A comparison of volume per atom and density across crystals of two elements

For 8 crystals of two elements, the volume per atom and density were calculated with PBE, using VASP, and the results are collected in the following table. The mean atomic mass given in the table is not a result of the calculations but follows directly from the formula.

```
crystal               volume per atom (Å³)  mean atomic mass (u)  density (g/cm³)
IrF (CsCl type)                       13.1                 105.6            13.38
TiRu4 (P2_1/m)                        14.2                  90.4            10.57
Mo3Se (Pm-3n)                         15.7                  91.7             9.72
PbSe (Imm2)                           41.1                 143.1             5.78
In2As3 (Pm-3m)                        30.0                  90.9             5.04
AlAs3 (P6_3)                          21.2                  62.9             4.93
As2O (Immm)                           19.2                  55.3             4.79
Na2Hg (antifluorite)                  33.9                  82.2             4.03
```

At the extremes of the table are PbSe, whose volume per atom of 41.1 Å³ is the largest volume per atom listed, and IrF, whose volume per atom of 13.1 Å³ is the smallest volume per atom. As a rule, though with some exceptions, the crystals with a larger volume per atom are those with a lower density. One departure concerns PbSe and As2O. With a volume per atom of 41.1 Å³, PbSe exceeds As2O (19.2 Å³), while its density, at 5.78 g/cm³, is higher than that of As2O, at 4.79 g/cm³. PbSe has the larger volume per atom yet the higher density. This is explained by its mean atomic mass, 143.1 u as opposed to 55.3 u for As2O, since density is simply the mean atomic mass over the volume per atom.